We calculate the work function and maximum atomic spin moment of 10 films that contain platinum with PBEsol, using the unnamed code, and collect the results in the table below.

```json
[
  {"crystal": "MnPt3(111)", "crystal structure": "Cu3Au type", "film": "8.9 Å", "work function (eV)": 5.3, "max. spin moment of an atom (μB)": 3.92},
  {"crystal": "Fe3Pt(111)", "crystal structure": "Cu3Au type", "film": "4.2 Å", "work function (eV)": 4.9, "max. spin moment of an atom (μB)": 2.81},
  {"crystal": "MnPtSb2(11-20)", "crystal structure": "–", "film": "8 Å, Pt at the surface", "work function (eV)": 4.9, "max. spin moment of an atom (μB)": 2.41},
  {"crystal": "CoPt2Rh(010)", "crystal structure": "C2/m", "film": "4.0 Å", "work function (eV)": 5.0, "max. spin moment of an atom (μB)": 2.11},
  {"crystal": "CoPt3(111)", "crystal structure": "Cu3Au type", "film": "8.8 Å", "work function (eV)": 5.5, "max. spin moment of an atom (μB)": 2.03},
  {"crystal": "Co3Ni2Pt(001)", "crystal structure": "–", "film": "10 Å, Co at the surface", "work function (eV)": 4.8, "max. spin moment of an atom (μB)": 1.96},
  {"crystal": "Zn4CoNiPt2(110)", "crystal structure": "–", "film": "9 Å, Co at the surface", "work function (eV)": 5.0, "max. spin moment of an atom (μB)": 1.24},
  {"crystal": "NiPt3(001)", "crystal structure": "C2/c", "film": "8.9 Å", "work function (eV)": 5.7, "max. spin moment of an atom (μB)": 0.94},
  {"crystal": "Ni6Pt(11-20)", "crystal structure": "R-3m", "film": "6.4 Å", "work function (eV)": 4.8, "max. spin moment of an atom (μB)": 0.84},
  {"crystal": "Ni3PdPt2(100)", "crystal structure": "–", "film": "8 Å, Pt at the surface", "work function (eV)": 5.5, "max. spin moment of an atom (μB)": 0.80}
]
```

MnPt3(111) has the largest maximum atomic spin moment in the table (3.92 μB), and Ni3PdPt2(100) has the smallest maximum atomic spin moment (0.80 μB). Across the table, the maximum atomic spin moment does not follow the work function in any clear way. Separating the 5 crystals that contain nickel from the rest gives mean values of maximum atomic spin moment of 1.16 μB and 2.66 μB, respectively.